**Properties of sheets that contain niobium: work function and density of states near the Fermi level**

The table below gives the work function and density of states near the Fermi level of 7 sheets that contain niobium, all calculated with PBEsol in CP2K. The geometries were taken from an earlier relaxation with PBE+D3(BJ).

```
crystal,form,work function (eV),DOS within 0.2 eV of the Fermi level (states/eV per atom)
NbSeS,4 layers,5.8,0.86
NbWS4,2 layers,6.0,0.47
NbSe2,single layer,5.5,0.87
NbWMoS6,2 layers,5.9,0.38
TaNbPdS6,single layer,5.7,0.16
NbMoS4,single layer,6.1,0.49
NbWSe2S2,single layer,5.6,0.41
```

The work function ranges from 5.5 eV for NbSe2 to 6.1 eV for NbMoS4. Across the table, the density of states near the Fermi level does not follow the work function in any evident way.